## Values of density and maximum zone-centre phonon frequency without LO shift in crystals that contain oxygen

The table below lists the density and maximum zone-centre phonon frequency without LO shift of 11 crystals that contain oxygen, all calculated with CHGNet 0.3.0 in the chgnet package.

```
crystal        structure  density (g/cm³)  max. phonon at Γ, no LO shift (cm⁻¹)
Mn2InBiO6             R3            6.981                                445.78
SrCaFe2O6         P4/mmm            4.764                                451.70
CoPdO2              R-3m            7.611                                469.69
InGaZnO4             R3m            6.118                                568.69
CdCo4CuO8          F-43m            6.246                                588.69
Ca2Zn3O5            Immm            4.830                                600.54
Cr2MoO9             Cmmm            3.408                                625.17
Cu3WPb3Sb2O14       P321            6.806                                674.42
NbWO5               Amm2            5.918                                694.82
SrTiRu2O6         P4/mmm            6.126                                757.04
La2YAlO6          P4/mmm            5.934                                829.91
```

Of all the entries, La2YAlO6 reaches the highest maximum zone-centre phonon frequency without LO shift (829.91 cm⁻¹), while Mn2InBiO6 has the lowest maximum zone-centre phonon frequency without LO shift (445.78 cm⁻¹). Comparing the maximum zone-centre phonon frequency without LO shift with the density, no clear trend emerges across these crystals. With a nearly equal maximum zone-centre phonon frequency without LO shift (445.78 cm⁻¹ versus 451.70 cm⁻¹), Mn2InBiO6 and SrCaFe2O6 still have a markedly different density, 6.981 g/cm³ versus 4.764 g/cm³.